The following table contains calculated maximum zone-centre phonon frequency without LO shift, formation energy and minimum optical phonon frequency for 6 crystals of space group Pmn2_1 that contain arsenic. The calculations used r2SCAN as implemented in the unnamed code.

| crystal | max. phonon at Γ, no LO shift (cm⁻¹) | formation energy (eV/atom) | min. optical phonon at Γ (cm⁻¹) |
|---|---|---|---|
| FeAsI | 281.2 | 0.12 | 103.5 |
| Ga2AsP | 371.0 | -0.49 | 79.0 |
| Al2SbAs | 367.6 | -0.43 | 66.9 |
| GaAlAs2 | 359.3 | -0.54 | 66.3 |
| Ga2SbAs | 257.2 | -0.32 | 56.2 |
| In2SbAs | 211.5 | -0.30 | 40.3 |

The table shows a tendency for the maximum zone-centre phonon frequency without LO shift and the formation energy to vary in opposite directions. FeAsI and Ga2SbAs are one exception. FeAsI has the higher maximum zone-centre phonon frequency without LO shift of the two, 281.2 cm⁻¹ compared with 257.2 cm⁻¹, while its formation energy, 0.12 eV/atom, is higher than that of Ga2SbAs, -0.32 eV/atom. For Al2SbAs -0.43 eV/atom, Ga2SbAs -0.32 eV/atom, In2SbAs -0.30 eV/atom, which differ only in one element taken from successive periods of the same group, the formation energy increases steadily.